Here we give the densities of states near the Fermi level of 9 crystals of space group P3m1. The values come from PW91 calculations in GPAW. Before these calculations, all structures had been relaxed with PBEsol. The calculations do not give the mean atomic mass. We obtain it from the formula.

```
crystal    DOS within 0.2 eV of the Fermi level (states/eV per atom)  mean atomic mass (u)
AlGaBi2                                                          0.0                 128.7
In4PN3                                                           0.1                  66.5
Ge2SnPb3                                                         0.2                 147.6
Si2GeC                                                           0.2                  35.2
HfWN2                                                            0.3                  97.6
GaAgSO                                                           0.4                  56.4
ZnCd2CuO4                                                        0.4                  52.2
GaAuSO                                                           0.5                  78.7
MnFePt                                                           1.0                 102.0
```

MnFePt has the highest density of states near the Fermi level in the table, 1.0 states/eV per atom. AlGaBi2 has the lowest, 0.0 states/eV per atom. In this table, the mean atomic mass and the density of states near the Fermi level show no clear relation.